Work function and surface energy in films with (110) faces, calculated values

Each row gives one of 15 films with (110) faces, with the work function and surface energy calculated with PBEsol in PySCF.

| crystal | crystal structure | film | work function (eV) | surface energy (J/m²) |
|---|---|---|---|---|
| CsLaSi4(110) | C222_1 | 6.7 Å | 2.189 | 0.203 |
| InAu(110) | P4/mmm | 10.4 Å | 4.327 | 0.434 |
| LiPb(110) | CsCl type | 7.4 Å | 3.988 | 0.523 |
| Sn(110) | I4_1/amd | 8.2 Å | 4.493 | 0.572 |
| AlSb(110) | zinc blende | 6.5 Å | 4.893 | 0.641 |
| InAgAu(110) | half-Heusler | 6.8 Å | 4.386 | 0.811 |
| ReTeS(110) | F-43m | 8.8 Å | 4.774 | 1.278 |
| Si(110) | I4_1/amd | 16.9 Å | 4.851 | 1.379 |
| IrRuSiGe(110) | P4mm | 6.2 Å | 5.122 | 1.551 |
| Cu(110) | fcc | 5.0 Å | 4.615 | 1.859 |
| WSiGe(110) | I4mm | 9.2 Å | 4.528 | 2.172 |
| NbAlRu2(110) | Heusler | 4.3 Å | 4.812 | 2.712 |
| HfOs(110) | CsCl type | 11.4 Å | 4.736 | 2.986 |
| WMo(110) | CsCl type | 11.1 Å | 4.910 | 3.466 |
| W(110) | bcc | 15.6 Å | 4.996 | 3.671 |

The largest work function is found for IrRuSiGe(110) and the smallest for CsLaSi4(110), with 5.122 eV and 2.189 eV. A larger work function mostly goes with a higher surface energy. AlSb(110) has a larger work function than WSiGe(110) (4.893 eV against 4.528 eV). Its surface energy, at 0.641 J/m², is nevertheless lower than the 2.172 J/m² of WSiGe(110). With almost equal work function, 4.493 eV for Sn(110) and 4.528 eV for WSiGe(110), the two differ clearly in surface energy: 0.572 J/m² against 2.172 J/m².